The table below collects the formation energy and band gap for 10 crystals that contain sulfur, computed with PBE+D3(BJ) in CP2K. Keep in mind that the mean atomic mass is not an output of the calculations, because the formula fixes it.

\begin{tabular}{lrrrr}
\hline
crystal & structure & formation energy (eV/atom) & mean atomic mass (u) & band gap (eV) \\
\hline
ZnHgTeS & P-4m2 & -0.4035 & 106 & 0.000 \\
In4Te3S3 & P2/m & -0.4146 & 94 & 0.000 \\
Sb2As2Te3SeS2 & P-1 & -0.1280 & 92 & 0.227 \\
GaTlS2 & P-6m2 & -0.3951 & 85 & 0.271 \\
Ag2HgGeS4 & I-4 & -0.3013 & 77 & 0.440 \\
Sb2S3 & C2/m & -0.3099 & 68 & 0.763 \\
ZnAg2GeS4 & I-4 & -0.4778 & 60 & 0.930 \\
Ag4TeSO8 & F222 & -0.5994 & 51 & 0.000 \\
ZnSCl & P2\_1/m & -0.7784 & 44 & 0.000 \\
Mg4SO3 & Pm-3m & -2.1779 & 22 & 3.688 \\
\hline
\end{tabular}

Of all the crystals here, Sb2As2Te3SeS2 gives the highest formation energy, -0.1280 eV/atom, and Mg4SO3 the lowest formation energy, -2.1779 eV/atom. As a rough rule in this table, a higher formation energy goes along with a higher mean atomic mass, with some exceptions. Take Ag2HgGeS4 and ZnHgTeS, though. The formation energy of Ag2HgGeS4 is higher, -0.3013 eV/atom to -0.4035 eV/atom, but its mean atomic mass, at 77 u, is lower than the 106 u of ZnHgTeS. A further pair goes against the trend. Comparing Sb2S3 with In4Te3S3, the formation energy is -0.3099 eV/atom against -0.4146 eV/atom, so Sb2S3 has the higher formation energy, while its mean atomic mass comes out lower: 68 u against 94 u.